# Table of change in volume per atom and maximum gap near the Fermi level for point defects in crystals that contain hafnium

Listed here are 12 point defects in crystals that contain hafnium with their change in volume per atom and maximum gap near the Fermi level, calculated at the PBEsol level using VASP 6.6.1.

\begin{tabular}{lrrrr}
\hline
crystal & crystal structure & defect & change in volume (\%) & max. gap near the Fermi level (eV) \\
\hline
HfTiO4 & P-42\_1m & Zr-doped, cell of 24 atoms & 0.4 & 2.326 \\
Zr3HfO8 & Amm2 & La-doped, cell of 24 atoms & 5.0 & 4.004 \\
HfSiC2 & R3m & Ga-doped, cell of 48 atoms & 0.5 & 0.699 \\
Ba2HfTiO6 & Fm-3m & K-doped, cell of 40 atoms & -0.3 & 2.455 \\
Mg2HfSiO6 & R3 & Sb-doped, cell of 40 atoms & 0.6 & 2.329 \\
Zr4HfO10 & I4/mmm & 25\% Y & 3.4 & 3.194 \\
SrHfTiPbO6 & Pmm2 & 4.17\% F & 0.7 & 2.610 \\
HfSnO4 & Cmmm & 6.25\% N, −0.8\% biaxial strain in the (010) plane & 0.1 & 1.460 \\
HfO2 & P4\_2/nmc & 6.25\% F, +0.5\% biaxial strain in the (001) plane & -0.4 & 4.395 \\
ZrHfO4 & Pban & Ta-doped, cell of 24 atoms & -1.0 & 3.575 \\
HfTi3O8 & P2/m & 6.25\% Cl & 5.3 & 1.788 \\
Zr2HfTiO8 & Cmmm & 25\% La & 4.5 & 2.485 \\
\hline
\end{tabular}

HfTi3O8 with 6.25% Cl has the largest change in volume per atom in the table, at 5.3 %, while Ta-doped ZrHfO4 has the smallest, at -1.0 %. Sorting the crystals by change in volume per atom does not bring their maximum gaps near the Fermi level into any recognizable pattern. The 4 crystals that contain zirconium have a mean change in volume per atom of 3.0 %, and the others one of 0.9 %.